### Defect formation energy and maximum atomic spin moment for point defects in crystals that contain selenium

For 6 point defects in crystals that contain selenium, VASP calculations at the rev-vdW-DF2 level give the defect formation energy and maximum atomic spin moment shown below.

| crystal | crystal structure | defect | defect formation energy (eV) | max. spin moment of an atom (μB) |
|---|---|---|---|---|
| VMoSe2S2 | P3m1 | Mo-on-Se antisite (next to 3 V), cell of 24 atoms | 2.94 | 0.0 |
| CrSe2 | P6_3/mmc | B interstitial, +1% biaxial strain in the (0001) plane, cell of 25 atoms | 1.80 | 0.6 |
| WMoSe3S | P3m1 | W-on-Se antisite (site 2 of 3), cell of 24 atoms | 5.73 | 1.1 |
| MoTeSe | P6_3mc | Mo-on-Te antisite, cell of 24 atoms | 4.17 | 1.1 |
| WSeS | P-6m2 | W-on-S antisite, cell of 24 atoms | 6.42 | 1.3 |
| WMo3Se8 | P-6m2 | Mo-on-Se antisite (site 1 of 4), cell of 36 atoms | 4.85 | 1.3 |

Of all entries, the W-on-S antisite in WSeS has the highest defect formation energy (6.42 eV) and the B interstitial in CrSe2 the lowest (1.80 eV). As defect formation energy rises, maximum atomic spin moment mostly rises too. Against this tendency, the defect formation energy of the Mo-on-Se antisite in VMoSe2S2 exceeds that of the B interstitial in CrSe2 (2.94 eV against 1.80 eV), while its maximum atomic spin moment is smaller: 0.0 μB against 0.6 μB.

The defects are neutral. Their energies are for atoms exchanged with the pure elements.